Using PBEsol in VASP 6.6.1, maximum gap near the Fermi level and substitution energy were calculated for 10 point defects in crystals that contain iodine, and the table gives the results.

```
crystal	crystal structure	defect	max. gap near the Fermi level (eV)	substitution energy (eV)
YIO	–	Cl-doped, sheet, cell of 24 atoms	3.4	5.988
RbKIBr	P4/mmm	Se-doped, cell of 32 atoms	3.2	2.650
Cs3Rb3IBr2Cl3	Cmm2	Se-doped, cell of 36 atoms	3.1	2.933
Cs2Mg2I3Br3	P-6m2	Al-doped, cell of 30 atoms	2.1	2.529
LiIO3	P6_3	Co-doped, cell of 30 atoms	1.8	4.060
Mg2AlIN2	I-4m2	Ga-doped, cell of 30 atoms	1.7	2.084
AsI3	–	Ge-doped, sheet, cell of 32 atoms	1.7	0.159
AgI	wurtzite	Br-doped, cell of 36 atoms	1.2	-0.031
CsRbSnI6	F-43m	Hf-doped, cell of 36 atoms	0.9	-3.013
Cu3AgI4	P-43m	Cd-doped, cell of 32 atoms	0.8	1.013
```

Of the crystals in the table, Cl-doped YIO has the largest maximum gap near the Fermi level, 3.4 eV, and Cd-doped Cu3AgI4 the smallest maximum gap near the Fermi level, 0.8 eV. Crystals with a higher substitution energy mostly have a larger maximum gap near the Fermi level as well, though not without exceptions. Co-doped LiIO3 runs against this: its substitution energy is higher than that of Se-doped RbKIBr (4.060 eV against 2.650 eV), yet its maximum gap near the Fermi level, 1.8 eV, is smaller than the 3.2 eV of Se-doped RbKIBr. A mean maximum gap near the Fermi level of 2.8 eV belongs to the 3 crystals that contain bromine. For the remaining crystals it is 1.6 eV.

For these energies, the defects are neutral and the pure elements serve as the source and sink of atoms.